This page collects calculated volume per atom and density for 10 crystals of space group P3m1 that contain nitrogen. The calculations were carried out in VASP at the PBEsol level. The mean atomic mass column is obtained from the formula alone, not from the calculations.

| crystal | volume per atom (Å³) | density (g/cm³) | mean atomic mass (u) |
|---|---|---|---|
| Al3In3Sb4N2 | 24.697 | 5.3 | 78.4 |
| Lu2AsN | 22.264 | 8.2 | 109.7 |
| CdGeAsN | 19.384 | 5.9 | 68.5 |
| Ga5BSb2N4 | 14.968 | 6.1 | 54.9 |
| HfWN2 | 12.918 | 12.5 | 97.6 |
| ZrHfN2 | 11.567 | 10.7 | 74.4 |
| Sc2BN3 | 11.509 | 3.4 | 23.8 |
| B3As2N | 11.117 | 4.9 | 32.7 |
| ZrVCN | 10.599 | 6.6 | 42.0 |
| NbMoCN | 10.502 | 8.5 | 53.7 |

A tendency can be seen for the volume per atom to be larger in crystals whose mean atomic mass is higher. This does not hold for every pair. NbMoCN has a higher mean atomic mass than Sc2BN3 (53.7 u against 23.8 u), but a smaller volume per atom (10.502 Å³ against 11.509 Å³).

These results do not indicate which of the crystals can be made. Some of them have so far existed only on paper.